Data for crystals that contain copper: elastic constant C33 and basal-plane phonon-limited resistivity at 300 K

This table contains calculated elastic constant C33 and basal-plane phonon-limited resistivity at 300 K for 19 crystals that contain copper. Method: PBEsol. Code: unnamed code.

```
crystal	structure	C33 (GPa)	basal-plane phonon-limited resistivity at 300 K (μΩ cm)
CuPtIrRu	P3m1	421.80	12.2
NiCuRu	P3m1	395.41	12.4
Cu2RhIr	P3m1	376.04	12.0
AlCu2Ru	P-3m1	336.15	18.8
Cu6PtRh	P-6m2	317.19	8.7
TiCuW	P4/nmm	316.08	11.1
AlCuRu2	I-4m2	282.81	58.5
Al2CuRh	P3m1	266.44	11.3
Nb3AlCu2	P4/mmm	254.74	13.2
AlCu2Ag	P-3m1	239.58	5.6
NbCu2Ir	P4/mmm	226.20	26.2
Ti2AlCu	P4mm	181.83	54.6
Al5Cu	I4/mcm	161.97	11.5
InCuAu2	P4/mmm	160.12	10.5
CuAgGe2	P-3m1	159.64	14.2
InCu2Sn	P-6m2	151.18	5.2
AlCu2Ag	P4mm	138.28	5.5
BaAl3Cu	I4mm	86.38	20.4
Sr2NiCuSb2	P-6m2	73.77	17.1
```

Within this set, the basal-plane phonon-limited resistivity at 300 K gives no useful indication of the elastic constant C33. The basal-plane phonon-limited resistivity at 300 K is highest for AlCuRu2 and lowest for InCu2Sn, at 58.5 μΩ cm and 5.2 μΩ cm respectively.